We calculated the elastic constant C11, Young's modulus, bulk modulus and elastic constant C33 of 9 crystals that contain arsenic with MACE-MPA-0 in MACE. The results are collected in the table.

```
crystal     structure  C11 (GPa)  Young's modulus (GPa)  bulk modulus (GPa)  C33 (GPa)
Ga5Sb4As          I-4         78                   66.9               48.96       69.9
CaZn2AsP         P3m1        117                   80.5               59.84       96.3
LaYBe3As4       P-6m2        114                   83.0               59.55      119.0
AlGa2AsP2       I-4m2        146                  106.7               82.13      119.6
Al2Ga2AsP3        R3m        152                  108.7               85.77      158.2
Y2Pt2SbAs         R3m        155                   88.9              104.78      163.4
WAs            I4_1md        350                  225.9              206.25      238.1
InNi6As        P4/mmm        232                  181.1              174.22      244.9
Nb2AsP          P-6m2        269                  278.4              183.87      442.1
```

Among these crystals, the elastic constant C33 is highest for Nb2AsP, at 442.1 GPa, and lowest for Ga5Sb4As, at 69.9 GPa. In general, the elastic constant C33 is higher where the elastic constant C11 is higher. CaZn2AsP and LaYBe3As4 run against this tendency. The elastic constant C11 is 117 GPa for CaZn2AsP and 114 GPa for LaYBe3As4, but the elastic constant C33 of CaZn2AsP, 96.3 GPa, is lower than that of LaYBe3As4, 119.0 GPa. A mean elastic constant C33 of 115.9 GPa is found for the 3 crystals that contain gallium, against 217.3 GPa for the remaining ones. Calculations of this kind cannot tell whether each of these crystals can be prepared, and some of them exist only on paper.